Crystals of space group C2/m that contain oxygen: minimum direct gap and effective electron mass

Calculated values (PBEsol, VASP 6.6.1) of the minimum direct gap and effective electron mass for 10 crystals of space group C2/m that contain oxygen follow. Structures had been relaxed with PBE before these calculations. The mean atomic mass column follows directly from each formula.

```
crystal     mean atomic mass (u)  minimum direct gap (eV)  electron mass (mₑ)
Sc2Si2O7                    23.5                      4.5               1.971
ScGaO3                      32.5                      3.8               0.561
YAlO3                       32.8                      3.9               0.946
Ga2O3                       37.5                      2.0               0.216
Lu2Si2O7                    47.1                      4.6               0.449
Sr2ZrSnO6                   48.1                      3.8               0.490
HfSn3O8                     55.2                      1.6               0.256
LuGaO3                      58.5                      3.2               0.336
Lu4ZrSe4O4                  90.1                      0.7               0.265
Lu4HfSe4O4                  96.8                      0.9               0.301
```

Minimum direct gap ranges from 0.7 eV for Lu4ZrSe4O4 to 4.6 eV for Lu2Si2O7. Crystals with a larger minimum direct gap mostly have a larger effective electron mass as well. Ga2O3 goes against this: its minimum direct gap is larger than that of Lu4ZrSe4O4 (2.0 eV against 0.7 eV), yet its effective electron mass is smaller (0.216 mₑ against 0.265 mₑ). Likewise, Lu2Si2O7 and ScGaO3 do not follow the trend. Of the two, Lu2Si2O7 has the larger minimum direct gap (4.6 eV against 3.8 eV), while its effective electron mass, 0.449 mₑ, is smaller than the 0.561 mₑ of ScGaO3.